Calculations with PBE in VASP were carried out for 6 point defects in crystals that contain gadolinium. The table lists the resulting maximum atomic spin moment, defect formation energy and maximum shift of a host atom.

```
crystal   crystal structure                                                                     defect  max. spin moment of an atom (μB)  defect formation energy (eV)  max. shift of a host atom (Å)
GdInN2                 R-3m                                        Gd-on-In antisite, cell of 28 atoms                              6.76                        -3.400                            0.1
LaGdH6                 R-3m                                        La-on-Gd antisite, cell of 32 atoms                              6.72                        -0.077                            0.1
Na3GdBr6                 R3                                 Na vacancy (site 3 of 3), cell of 29 atoms                              6.76                         4.267                            0.1
NaGdO2             I4_1/amd                                               Gd vacancy, cell of 31 atoms                              6.75                        11.189                            0.4
LaGdO3                 P3m1  Li interstitial, +1% biaxial strain in the (0001) plane, cell of 31 atoms                              6.71                         1.104                            0.4
GdH3O3               P6_3/m                                                O vacancy, cell of 27 atoms                              6.79                         3.826                            1.0
```

No clear relation between the maximum shift of a host atom and the maximum atomic spin moment was found in this table. Of all entries, the O vacancy in GdH3O3 had the largest maximum atomic spin moment (6.79 μB) and the Li interstitial in LaGdO3 the smallest (6.71 μB).

All defects were neutral, and their energies referred to atoms exchanged with the pure elements.